# Surface energy, electron affinity, ionisation energy and minimum direct gap across a set of films that contain selenium

For 7 films that contain selenium, we collect here the surface energy, electron affinity, ionisation energy and minimum direct gap as calculated with PBE using GPAW.

| crystal | crystal structure | film | surface energy (J/m²) | electron affinity (eV) | ionisation energy (eV) | minimum direct gap (eV) |
|---|---|---|---|---|---|---|
| Mg2Zn3SnSe3S3(10-10) | P31m | 18.1 Å | 0.2 | 3.499 | 4.819 | 1.33 |
| GaCuTeSe(010) | Cc | 8.3 Å | 0.3 | 3.992 | 5.000 | 1.01 |
| ZnAg2SiSe4(100) | I-4 | 6.0 Å | 0.3 | 4.031 | 5.636 | 1.81 |
| GaCuSe2(110) | I-42d | 12.0 Å | 0.3 | 4.329 | 5.120 | 0.79 |
| AlAgSe2(110) | I-42d | 8.5 Å | 0.3 | 4.064 | 5.747 | 1.78 |
| Na3PSe4(100) | P-42_1c | 7.4 Å | 0.2 | 3.655 | 5.615 | 1.98 |
| Zn6Se5S(010) | Cm | 12.1 Å | 0.3 | 4.020 | 5.759 | 1.74 |

Looking down the table, the crystals with a higher surface energy mostly show a larger electron affinity as well. At one end of the range sits GaCuSe2(110), with an electron affinity of 4.329 eV. At the other end is Mg2Zn3SnSe3S3(10-10), with 3.499 eV.